Computed volume per atom and band gap for crystals of space group P-3m1 that contain oxygen

For 6 crystals of space group P-3m1 that contain oxygen I computed the volume per atom and band gap with LDA+U. The calculations were carried out in VASP, and the table summarizes the results.

| crystal | volume per atom (Å³) | band gap (eV) |
|---|---|---|
| LiTiO2 | 9.05 | 0.0 |
| Sc2O3 | 10.54 | 3.4 |
| In2O3 | 11.98 | 0.8 |
| Y2O3 | 12.90 | 4.1 |
| Gd2O3 | 13.62 | 3.7 |
| La2O3 | 15.55 | 3.7 |

On the whole, the volume per atom rises with the band gap: where the band gap is larger, the volume per atom is mostly larger too. An exception is Y2O3: its band gap of 4.1 eV is larger than that of La2O3 (3.7 eV), but its volume per atom is smaller, 12.90 Å³ compared with 15.55 Å³. In the series Sc2O3 10.54 Å³, Y2O3 12.90 Å³, La2O3 15.55 Å³, where only one element changes down a group, the volume per atom rises at every step. At 15.55 Å³, the volume per atom of La2O3 is the largest in the table. The smallest volume per atom, 9.05 Å³, belongs to LiTiO2.